Table of volume per atom and minimum direct gap for crystals that contain chlorine

The table below gives the volume per atom and minimum direct gap of 14 crystals that contain chlorine, calculated with PW91 in SIESTA. Unlike the other columns, the mean atomic mass needs no calculation, since the formula alone fixes it.

| crystal | volume per atom (Å³) | minimum direct gap (eV) | mean atomic mass (u) |
|---|---|---|---|
| Cs2Pb2Br3Cl3 (P-4m2) | 41.019 | 1.990 | 102.6 |
| Cs2Sn2Br3Cl3 (P-4m2) | 38.987 | 0.878 | 84.9 |
| RbKCl2 (P4/mmm) | 35.352 | 5.004 | 48.9 |
| Cs2Ge2Br3Cl3 (P-4m2) | 33.556 | 0.905 | 75.7 |
| CsGeCl3 (cubic perovskite) | 30.482 | 1.041 | 62.4 |
| K4AgCl5 (Immm) | 29.291 | 3.009 | 44.2 |
| CaCl2 (Pnnm) | 28.898 | 5.304 | 37.0 |
| Na3CuCl4 (P-43m) | 26.743 | 2.012 | 34.3 |
| LaCl3 (P6_3/m) | 26.618 | 3.848 | 61.3 |
| KAgCl2 (P-3m1) | 26.483 | 2.840 | 54.5 |
| LaCuNCl (R3m) | 23.817 | 2.261 | 63.0 |
| NaCl (rock salt) | 23.144 | 5.087 | 29.2 |
| NaCl (CsCl type) | 21.091 | 4.586 | 29.2 |
| CuCl (wurtzite) | 20.397 | 0.942 | 49.5 |

If we sort the table by minimum direct gap, CaCl2 comes out on top with 5.304 eV and Cs2Sn2Br3Cl3 at the bottom with 0.878 eV. As a rule, the crystals with a larger minimum direct gap have a lower mean atomic mass, though the rule is not strict.

LaCl3 and Na3CuCl4 run against this: LaCl3 has the larger minimum direct gap (3.848 eV against 2.012 eV), yet its mean atomic mass is higher (61.3 u against 34.3 u). The same thing happens for LaCuNCl and CuCl. Although LaCuNCl has the larger minimum direct gap of the two (2.261 eV compared with 0.942 eV), its mean atomic mass (63.0 u) is higher than that of CuCl (49.5 u). Going down a group in Cs2Ge2Br3Cl3 0.905 eV, Cs2Sn2Br3Cl3 0.878 eV, Cs2Pb2Br3Cl3 1.990 eV does not give a steady trend in the minimum direct gap.